My calculations with MACE-MPA-0 in MACE 0.3.16 gave the elastic constant C44, shear modulus, minimum optical phonon frequency and elastic constant C33 of the 13 crystals of space group P31m shown in the table.

| crystal | C44 (GPa) | shear modulus (GPa) | min. optical phonon at Γ (cm⁻¹) | C33 (GPa) |
|---|---|---|---|---|
| Na2TeO | 4.2 | 9.3 | 34 | 62 |
| YSc3Ga3In2As9 | 24.8 | 25.7 | 46 | 113 |
| Mg3Zn2CdSe6 | 16.2 | 18.7 | 50 | 81 |
| Zr5Mn5Si6 | 59.7 | 55.7 | 55 | 159 |
| Mg3Si2GeAs6 | 13.0 | 13.0 | 55 | 100 |
| HfAlN | 49.2 | 57.9 | 59 | 302 |
| YSc3Ga3In2P9 | 32.1 | 35.9 | 61 | 144 |
| MgZn2Cd3O6 | 21.2 | 27.7 | 72 | 180 |
| Zr2HfSi3C6 | 28.0 | 39.8 | 86 | 236 |
| HfV2Si3C6 | 75.0 | 79.9 | 100 | 255 |
| V5Mn5Si6 | 89.5 | 94.6 | 108 | 299 |
| ZrAlN | 40.5 | 51.0 | 115 | 203 |
| Mg3Si2GeN6 | 28.8 | 44.9 | 154 | 301 |

There is a rough trend in the table. The crystals with a higher elastic constant C33 usually also have a higher minimum optical phonon frequency. I noticed at least one case that does not fit. With 302 GPa, the elastic constant C33 of HfAlN is higher than the 203 GPa of ZrAlN, but the minimum optical phonon frequency of HfAlN is lower, at 59 cm⁻¹ against 115 cm⁻¹.